We ran PBEsol in GPAW on 10 crystals of space group P2/m. What came out is the density of states near the Fermi level and degree of spin polarisation near the Fermi level you see in the table. One thing to know: the crystal structures came from an earlier relaxation with PBE. Don't count the mean atomic mass as a result. It comes from the formula alone.

\begin{tabular}{lrrr}
\hline
crystal & DOS within 0.2 eV of the Fermi level (states/eV per atom) & mean atomic mass (u) & degree of spin polarisation (\%) \\
\hline
Mn2CoNi & 1.556 & 56.88 & 8 \\
MnFeCo2 & 1.105 & 57.16 & 1 \\
Fe2NiPt3 & 0.969 & 125.94 & 55 \\
Fe2NiPt & 0.887 & 91.37 & 56 \\
Mn3FeSb4 & 0.880 & 88.46 & 32 \\
Fe3Co2Pt & 0.758 & 80.08 & 51 \\
FeMo3N4 & 0.604 & 49.97 & 3 \\
MnMo3N4 & 0.576 & 49.85 & 1 \\
Mn5Pd3Pt2 & 0.432 & 98.41 & 35 \\
CrCuWS4 & 0.360 & 61.09 & 18 \\
\hline
\end{tabular}

Put the degree of spin polarisation near the Fermi level next to the mean atomic mass. Mostly, when one goes up, so does the other. Here's an exception. The degree of spin polarisation near the Fermi level of FeMo3N4, 3 %, is higher than the 1 % of MnFeCo2. Even so, the mean atomic mass of FeMo3N4 is lower: 49.97 u, where MnFeCo2 has 57.16 u.